Hydrogen interstitials: maximum atomic spin moment and maximum shift of a host atom

The following table gathers the maximum atomic spin moment and maximum shift of a host atom of 8 hydrogen interstitials. All values come from calculations with r2SCAN, carried out in VASP.

```
crystal    crystal structure                            defect  max. spin moment of an atom (μB)  max. shift of a host atom (Å)
GaAs             zinc blende  H interstitial, cell of 33 atoms                              0.19                          0.552
Al2InSb3               I-4m2  H interstitial, cell of 31 atoms                              0.21                          0.613
B2AsP                  P-4m2  H interstitial, cell of 33 atoms                              0.26                          0.475
NiCu                    R-3m  H interstitial, cell of 33 atoms                              0.33                          0.046
Al2O3                   R-3c  H interstitial, cell of 41 atoms                              0.37                          0.055
SiO2                      C2  H interstitial, cell of 25 atoms                              0.38                          0.006
WO3                ReO3 type  H interstitial, cell of 33 atoms                              0.38                          0.005
BaTiSi3O9              P-6c2  H interstitial, cell of 29 atoms                              0.67                          0.300
```

Of the crystals in the table, the H interstitial in BaTiSi3O9 has the largest maximum atomic spin moment, 0.67 μB, and the H interstitial in GaAs the smallest, 0.19 μB. The table suggests that the maximum shift of a host atom generally runs against the maximum atomic spin moment: crystals whose maximum atomic spin moment is larger mostly have a maximum shift of a host atom that is smaller.

The tendency does not hold for the H interstitial in BaTiSi3O9 and the H interstitial in NiCu. With a larger maximum atomic spin moment (0.67 μB against 0.33 μB), the H interstitial in BaTiSi3O9 still has a larger maximum shift of a host atom (0.300 Å against 0.046 Å). Splitting the table into the 4 crystals that contain oxygen and those that do not, we find mean values of the maximum atomic spin moment of 0.45 μB and 0.25 μB respectively.